Point defects in crystals that contain copper compared by density of states near the Fermi level, change in volume per atom and substitution energy

This table gives the density of states near the Fermi level, change in volume per atom and substitution energy of 19 point defects in crystals that contain copper. The figures were calculated, using PBEsol within VASP 6.6.1.

| crystal | crystal structure | defect | DOS within 0.4 eV of the Fermi level (states/eV per atom) | change in volume (%) | substitution energy (eV) |
|---|---|---|---|---|---|
| Cu | fcc | Zn-doped, cell of 27 atoms | 0.311 | 0.642 | -0.181 |
| MgCuSi | P-62m | Sn-doped, cell of 27 atoms | 0.383 | 2.745 | 0.165 |
| MgCu4Sn | F-43m | In-doped, cell of 24 atoms | 0.179 | 1.093 | 0.803 |
| Cu3Pt | Cu3Au type | Pd-doped, cell of 32 atoms | 0.447 | 0.854 | 0.208 |
| Al4CuRu | R-3m | In-doped, cell of 24 atoms | 0.396 | 1.536 | 0.899 |
| NiCu | P4/mmm | Ag-doped, cell of 32 atoms | 1.449 | 1.901 | 0.454 |
| NaCu2 | cubic Laves | Zn-doped, cell of 24 atoms | 0.288 | 0.849 | -0.368 |
| Cu3Ag3Au2 | P4mm | Cd-doped, cell of 32 atoms | 0.270 | 0.539 | 0.246 |
| AlNi6Cu | P4/mmm | Pd-doped, cell of 32 atoms | 1.144 | 1.043 | -0.012 |
| AlCoCu2 | P4mm | Mn-doped, cell of 32 atoms | 0.569 | 0.485 | 0.055 |
| Al5Cu | Cmmm | Co-doped, cell of 36 atoms | 0.381 | -0.894 | -0.566 |
| SrCu4As2 | R-3m | Y-doped, cell of 28 atoms | 0.225 | -2.480 | -0.269 |
| CuAu3 | Cu3Au type | Ni-doped, cell of 32 atoms | 0.369 | -0.257 | 0.425 |
| Al4CuPt | P4/mmm | Co-doped, cell of 24 atoms | 0.402 | -0.851 | -0.387 |
| Cu2AgSn | P-6m2 | Cd-doped, cell of 32 atoms | 0.386 | -0.069 | 0.462 |
| Cu3SbS4 | I-42m | Si-doped, cell of 32 atoms | 0.298 | -2.836 | -1.714 |
| CoCuSi4 | R-3m | Ni-doped, cell of 24 atoms | 0.295 | 0.938 | 0.570 |
| CuSe2 | Pa-3 | Ni-doped, cell of 24 atoms | 0.554 | -1.150 | -0.636 |
| Al4NiCu | P3m1 | Hg-doped, cell of 24 atoms | 0.378 | 1.832 | 0.906 |

For the change in volume per atom, the extremes are Sn-doped MgCuSi (2.745 %) and Si-doped Cu3SbS4 (-2.836 %), the former being the largest and the latter the smallest. There is a tendency, rather than a strict rule, for a larger change in volume per atom to accompany a higher substitution energy. Compare Pd-doped AlNi6Cu with Cd-doped Cu2AgSn. The change in volume per atom is 1.043 % for Pd-doped AlNi6Cu and -0.069 % for Cd-doped Cu2AgSn, so Pd-doped AlNi6Cu has the larger change in volume per atom, but its substitution energy is lower: -0.012 eV against 0.462 eV. Sn-doped MgCuSi also departs from the pattern when set against Ni-doped CoCuSi4: its change in volume per atom is larger (2.745 % against 0.938 %), yet its substitution energy is lower (0.165 eV against 0.570 eV). All defects considered here are neutral. Their energies are given for atoms exchanged with the pure elements.